The table lists change in volume per atom, maximum gap near the Fermi level and distance to the site's neighbours for 16 point defects in crystals that contain tungsten, all calculated at the PBE level with VASP.

| crystal | crystal structure | defect | change in volume (%) | max. gap near the Fermi level (eV) | mean distance to neighbours (Å) |
|---|---|---|---|---|---|
| TiWBi2O8 | C2 | 12.5% N | 2.99 | 1.17 | 2.0015 |
| Ca2WMoO8 | I-4 | Zn-doped, cell of 24 atoms | -1.82 | 3.13 | 2.4931 |
| HgWTeO6 | P-42_1m | V-doped, cell of 36 atoms | 4.29 | 1.81 | 1.8348 |
| MgZnW2O8 | P2 | Ta-doped, cell of 24 atoms | 0.91 | 3.05 | 2.0226 |
| BaWO4 | I4_1/a | Pb-doped, cell of 24 atoms | -2.75 | 4.21 | 2.7343 |
| HfWO5 | Pmma | Ta-doped, cell of 28 atoms | 1.53 | 0.79 | 1.9847 |
| ZnWO4 | P2/c | V-doped, cell of 24 atoms | -1.75 | 2.39 | 1.9407 |
| LiNbWO6 | R3 | Zn-doped, cell of 36 atoms | -0.67 | 2.04 | 2.2504 |
| Na2WO4 | spinel | Nb-doped, cell of 28 atoms | 0.75 | 4.76 | 1.8652 |
| WO3 | P6/mmm | 16.7% Ta | 1.54 | 0.71 | 1.9768 |
| WMoO6 | P4mm | Nb-doped, −1.5% biaxial strain in the (001) plane, cell of 32 atoms | 1.57 | 0.45 | 1.9206 |
| Li2CuW2O8 | P-1 | 12.5% N | -0.38 | 2.13 | 1.9369 |
| Li2TiWO6 | R3 | Mo-doped, cell of 40 atoms | 0.02 | 2.74 | 1.9504 |
| SrCaW2O8 | I-4 | Ta-doped, cell of 24 atoms | -0.17 | 3.97 | 1.8808 |
| Ba2MgWO6 | Fm-3m | Nb-doped, cell of 40 atoms | 0.75 | 2.88 | 2.0078 |
| W3MoO12 | Pmm2 | Ta-doped, cell of 32 atoms | 0.92 | 0.70 | 1.9469 |

The change in volume per atom mostly runs against the maximum gap near the Fermi level here, with some exceptions. Nb-doped Na2WO4 and V-doped ZnWO4 go against this: Nb-doped Na2WO4 has the larger maximum gap near the Fermi level (4.76 eV against 2.39 eV), yet its change in volume per atom is larger, 0.75 % against -1.75 %. Ta-doped MgZnW2O8 is a further exception: its maximum gap near the Fermi level of 3.05 eV is larger than the 2.04 eV of Zn-doped LiNbWO6, yet its change in volume per atom, 0.91 %, is larger than that of Zn-doped LiNbWO6 (-0.67 %).